**Change in volume per atom and distance to the site's neighbours calculated for point defects in crystals that contain aluminium**

For 7 point defects in crystals that contain aluminium we calculated the change in volume per atom and distance to the site's neighbours with PET-OMAD-S+D3(BJ), using UPET. The results are collected in the table below.

| crystal | crystal structure | defect | change in volume (%) | mean distance to neighbours (Å) |
|---|---|---|---|---|
| Sc5AlN6 | C2/m | 16.7% C | 2.03 | 2.217 |
| MgAl2O4 | spinel | 12.5% Se | 11.19 | 2.348 |
| AlGa5As4P2 | Pmm2 | Ge-doped, cell of 24 atoms | 0.19 | 2.390 |
| AlAs | wurtzite | 25% Zn | -0.82 | 2.431 |
| GaAlSb2 | P3m1 | Ge-doped, cell of 36 atoms | -1.07 | 2.432 |
| AlGaIn2As4 | R3m | Hg-doped, cell of 32 atoms | 1.07 | 2.579 |
| Ba3AlAs3 | Cmce | Sr-doped, cell of 28 atoms | -0.94 | 3.300 |

In general, the change in volume per atom tends to be smaller where the distance to the site's neighbours is larger. Hg-doped AlGaIn2As4 and AlAs with 25% Zn depart from this pattern: with 2.579 Å against 2.431 Å, Hg-doped AlGaIn2As4 has the larger distance to the site's neighbours, yet its change in volume per atom of 1.07 % is larger than the -0.82 % found for AlAs with 25% Zn.